For 9 crystals that contain cobalt, density of states near the Fermi level, degree of spin polarisation near the Fermi level and net spin moment per atom were computed using PBE in VASP, and the results are collected below. All calculations start from structures relaxed with PBEsol. Mean atomic mass follows from the chemical formula alone and is given for comparison.

| crystal | structure | DOS within 0.2 eV of the Fermi level (states/eV per atom) | degree of spin polarisation (%) | net moment per atom (μB) | mean atomic mass (u) |
|---|---|---|---|---|---|
| Fe4Co3Ni | Cmmm | 1.002 | 71.57 | 2.1 | 57 |
| Co2Ag | I4/mcm | 0.910 | 65.51 | 1.1 | 75 |
| MnCoNi6 | P4/mmm | 1.145 | 62.11 | 1.1 | 58 |
| Fe2Co3Ni3 | P-4m2 | 0.737 | 56.52 | 1.5 | 58 |
| Fe3Co2Ni3 | P-4m2 | 0.740 | 52.62 | 1.6 | 58 |
| FeCo2 | I4/mmm | 0.792 | 47.51 | 1.9 | 58 |
| CoPdB | Fmmm | 0.848 | 45.83 | 0.3 | 59 |
| In2Co3Ag3Bi2 | Pmm2 | 0.502 | 33.70 | 0.3 | 115 |
| AlCoCu | Imma | 0.571 | 21.87 | 0.3 | 50 |

Splitting the table, the 4 crystals that contain iron give a mean net spin moment per atom of 1.8 μB, and the remaining ones 0.6 μB. A higher degree of spin polarisation near the Fermi level tends to come with a larger net spin moment per atom in this set.

Compare Co2Ag with FeCo2. The degree of spin polarisation near the Fermi level of Co2Ag is 65.51 %, that of FeCo2 47.51 %, and yet the net spin moment per atom of Co2Ag (1.1 μB) is smaller than that of FeCo2 (1.9 μB). A further exception: MnCoNi6 has the higher degree of spin polarisation near the Fermi level (62.11 % against 52.62 % for Fe3Co2Ni3), but its net spin moment per atom (1.1 μB) is smaller than the 1.6 μB of Fe3Co2Ni3.